# Results for crystals that contain lead: band gap and net spin moment per atom

Using VASP and PBE+U, we obtained the band gap and net spin moment per atom of 7 crystals that contain lead, listed in the table that follows. Structural relaxation was carried out separately, with PBEsol, ahead of these calculations.

```
crystal        structure  band gap (eV)  net moment per atom (μB)
Ti2MnPbO6         P4/mmm          2.276                      0.50
CuPb2H4Cl2O4        P4mm          1.801                      0.08
CuPb2H4Br2O4        P4mm          1.642                      0.08
NiPbBi2O6             R3          1.609                      0.20
CuPb2H4BrClO4       P4mm          1.582                      0.08
ZnCoPb2O4         P4/mmm          0.000                      0.34
V3PbO8              Cmmm          0.000                      0.24
```

In this table, the band gap shows no clear dependence on the net spin moment per atom. Of the crystals listed, 3 contain hydrogen. Their net spin moment per atom averages 0.08 μB, against 0.32 μB for the remaining ones.